Comparing crystals that contain gallium by formation energy and volume per atom

For 10 crystals that contain gallium, we calculated the formation energy and volume per atom with PBEsol, using VASP 6.6.1, and gathered the results in the table.

```json
[
  {"crystal": "GaFe3", "structure": "Fm-3m", "formation energy (eV/atom)": -0.12, "volume per atom (Å³)": 11.37},
  {"crystal": "Mn6AlGa", "structure": "Cmmm", "formation energy (eV/atom)": -0.10, "volume per atom (Å³)": 11.94},
  {"crystal": "GaCoRe2", "structure": "Heusler", "formation energy (eV/atom)": 0.26, "volume per atom (Å³)": 13.14},
  {"crystal": "GaInSb2N4", "structure": "I-4", "formation energy (eV/atom)": 0.37, "volume per atom (Å³)": 15.68},
  {"crystal": "CeGa2Ni2", "structure": "I4/mmm", "formation energy (eV/atom)": -0.49, "volume per atom (Å³)": 16.32},
  {"crystal": "Nb3Ga", "structure": "Pm-3n", "formation energy (eV/atom)": -0.21, "volume per atom (Å³)": 16.76},
  {"crystal": "ScNbAlGaSb2", "structure": "Cm", "formation energy (eV/atom)": -0.34, "volume per atom (Å³)": 19.34},
  {"crystal": "Al5GaAs4P2", "structure": "Cm", "formation energy (eV/atom)": -0.45, "volume per atom (Å³)": 22.02},
  {"crystal": "MgGa2Se2S2", "structure": "C2", "formation energy (eV/atom)": -0.84, "volume per atom (Å³)": 23.28},
  {"crystal": "Ga3InAs4", "structure": "Cm", "formation energy (eV/atom)": -0.26, "volume per atom (Å³)": 24.03}
]
```

Of all the crystals here, Ga3InAs4 has the largest volume per atom (24.03 Å³) and GaFe3 the smallest (11.37 Å³). A larger volume per atom mostly comes with a lower formation energy. GaInSb2N4 and GaFe3 go against this trend. GaInSb2N4 has the larger volume per atom (15.68 Å³ against 11.37 Å³), yet its formation energy is higher, at 0.37 eV/atom against -0.12 eV/atom. The same thing happens with Ga3InAs4 and CeGa2Ni2. With 24.03 Å³, Ga3InAs4 has the larger volume per atom of the two (CeGa2Ni2 has 16.32 Å³), and still its formation energy is higher, at -0.26 eV/atom against -0.49 eV/atom for CeGa2Ni2.

Whether all of these crystals can be made remains an open question that calculations of this kind do not answer, and some exist only on paper.